# Crystals of three elements: Grüneisen parameter, Poisson's ratio, density and band gap

Using r2SCAN in VASP, Grüneisen parameter, Poisson's ratio, density and band gap were calculated for 10 crystals of three elements, and the table gives the results.

```
crystal  structure  Grüneisen parameter at 300 K  Poisson's ratio  density (g/cm³)  band gap (eV)
Al6As5N       P31m                         0.662            0.261            3.786            1.3
Si3GeC4      P-43m                         0.772            0.163            3.960            2.0
SiGe3C4      P-43m                         0.828            0.176            5.254            2.0
CaHgO2        R-3m                         0.862            0.402            6.483            2.6
Si3GeO8       Cmmm                         1.235            0.220            4.826            4.8
Ca2CuO3       Immm                         1.558            0.261            4.248            0.0
ScInTe2       R-3m                         1.877            0.227            5.572            0.0
TiAlN2      P4/mmm                         1.904            0.214            4.729            0.0
TlAgTe        Pnma                         2.318            0.364            8.546            0.9
TaPtSi        Pnma                         2.337            0.348           14.803            0.0
```

- With 2.337, TaPtSi has the largest Grüneisen parameter in the table, while Al6As5N has the smallest, 0.662.
- Crystals with a larger Grüneisen parameter mostly have a higher density as well, though not without exceptions.
- Compare TiAlN2 with CaHgO2: TiAlN2 has the larger Grüneisen parameter, 1.904 against 0.862, and still its density (4.729 g/cm³) is lower than that of CaHgO2 (6.483 g/cm³).
- The 3 crystals that contain germanium have a mean Grüneisen parameter of 0.945, the others one of 1.645.